Mean nearest-neighbour distance, density, Drude plasma energy and density of states near the Fermi level of elemental crystals from calculation

We calculated the mean nearest-neighbour distance, density, Drude plasma energy and density of states near the Fermi level of 6 elemental crystals using RPBE as implemented in VASP 6.6.1, and the results are collected in the following table.

\begin{tabular}{lrrrrr}
\hline
crystal & structure & mean nearest-neighbour distance (Å) & density (g/cm³) & Drude plasma energy (eV) & DOS within 0.2 eV of the Fermi level (states/eV per atom) \\
\hline
Li & hcp & 3.099 & 0.55 & 6.43 & 0.492 \\
Mo & bcc & 2.748 & 9.98 & 8.40 & 0.630 \\
Hf & hcp & 3.158 & 12.87 & 4.09 & 0.795 \\
Fe & bcc & 2.477 & 7.92 & 6.50 & 0.994 \\
Rh & fcc & 2.725 & 11.94 & 9.65 & 1.416 \\
Pt & fcc & 2.821 & 20.40 & 8.31 & 1.937 \\
\hline
\end{tabular}

Among the crystals in the table, Rh has the highest Drude plasma energy (9.65 eV), whereas Hf has the lowest (4.09 eV). In general, a larger mean nearest-neighbour distance goes along with a lower Drude plasma energy in this set. For Mo and Fe the tendency does not hold. With 2.748 Å, the mean nearest-neighbour distance of Mo is larger than the 2.477 Å of Fe, yet its Drude plasma energy, 8.40 eV, is higher than 6.50 eV.